Calculated elastic constant C12 and Poisson's ratio of crystals that contain sulfur

Calculations with MACE-MPA-0 in MACE 0.3.16 gave the elastic constant C12 and Poisson's ratio of the 11 crystals that contain sulfur shown below.

```
crystal	structure	C12 (GPa)	Poisson's ratio
BaHfS2	R3m	46.5	0.4326
Sc2Ni3S2	R-3m	57.3	0.2866
AlGaIn2S6	P-6m2	80.5	0.3341
Cd4SnTeS4	R3m	48.3	0.3422
TaAu3S4	P-43m	11.2	0.3607
KNa2PS4	I-42m	13.0	0.3208
ScBS3	R-3c	67.1	0.3196
MgTi4ZnS8	F-43m	72.8	0.3546
GaInS3	R-3	76.3	0.3757
EuZnS2	R-3m	59.1	0.3914
CdHgS2	P4/mmm	50.6	0.3402
```

No clear relation between Poisson's ratio and elastic constant C12 is apparent in this table. AlGaIn2S6 shows the highest elastic constant C12 of the set, 80.5 GPa, and TaAu3S4 the lowest, 11.2 GPa.